The table below gives the elastic constant C11, elastic constant C33, elastic constant C13 and band gap of 9 crystals of space group I4/mmm, calculated with PBE in the unnamed plane-wave code.

```
crystal        C11 (GPa)  C33 (GPa)  C13 (GPa)  band gap (eV)
Sn                    58       39.7       47.9            0.0
HfAl3                207      202.7       50.1            0.0
Y2ScBN4              194      425.6       97.6            0.0
Y2ScGaN4             297      244.6      102.0            0.0
Sc3Al2N5             421      398.9      129.1            0.3
Sc3AlN4              367      394.4      124.5            0.4
Sc3GaN4              342      334.9      127.8            0.6
Sr4TaNbAl2O12        326      259.8       95.2            0.8
LiAgO                104       87.5       39.5            1.1
```

As a rule, the elastic constant C13 is higher where the elastic constant C11 is higher, though the trend is not strict. One exception is HfAl3. Its elastic constant C11 of 207 GPa is higher than the 194 GPa of Y2ScBN4, but its elastic constant C13, 50.1 GPa, is lower than that of Y2ScBN4, 97.6 GPa.

Of all entries, Sn shows the lowest elastic constant C11, 58 GPa, while Sc3Al2N5 shows the highest, 421 GPa. On average, the elastic constant C11 is 324 GPa for the 5 crystals that contain scandium, and 174 GPa for the rest.

Measured band gaps are usually larger than those calculated with PBE.